**Elastic constant C33, elastic constant C13 and elastic constant C11 for a set of crystals that contain cobalt**

For 10 crystals that contain cobalt, we calculated the elastic constant C33, elastic constant C13 and elastic constant C11 with PET-OMat-S in UPET, and the results are collected in the table below. From the formula alone, the mean atomic mass is fixed, so it is not a computed result.

| crystal | structure | C33 (GPa) | C13 (GPa) | mean atomic mass (u) | C11 (GPa) |
|---|---|---|---|---|---|
| Co3Ni2Cu2 | I4mm | 231 | 139 | 60 | 314 |
| Ti2Ta2Co5Ni | P4mm | 273 | 133 | 81 | 231 |
| CrFeCo2P2 | P-62m | 322 | 119 | 48 | 324 |
| Mn3Co | P4/mmm | 151 | 114 | 56 | 269 |
| ScInCo6N2 | P4/mmm | 290 | 113 | 54 | 291 |
| TiAlCo | P3m1 | 224 | 86 | 45 | 164 |
| CoCuSn2 | P-6m2 | 139 | 72 | 90 | 115 |
| Co3Sn2SeS | R3m | 183 | 59 | 75 | 168 |
| Ba2MnCoO5 | P4/mmm | 170 | 55 | 52 | 200 |
| Li4In2CoCu | R3m | 102 | 25 | 47 | 94 |

CrFeCo2P2 shows the highest elastic constant C33 in the set, 322 GPa, and Li4In2CoCu the lowest, 102 GPa. Across the table, elastic constant C11 and elastic constant C33 broadly rise together. One departure from this trend involves Mn3Co and TiAlCo: although the elastic constant C11 of Mn3Co is higher (269 GPa versus 164 GPa), its elastic constant C33, 151 GPa, is lower than that of TiAlCo, 224 GPa. For the 3 entries that contain copper, the mean elastic constant C33 is 157 GPa, against 230 GPa for the others.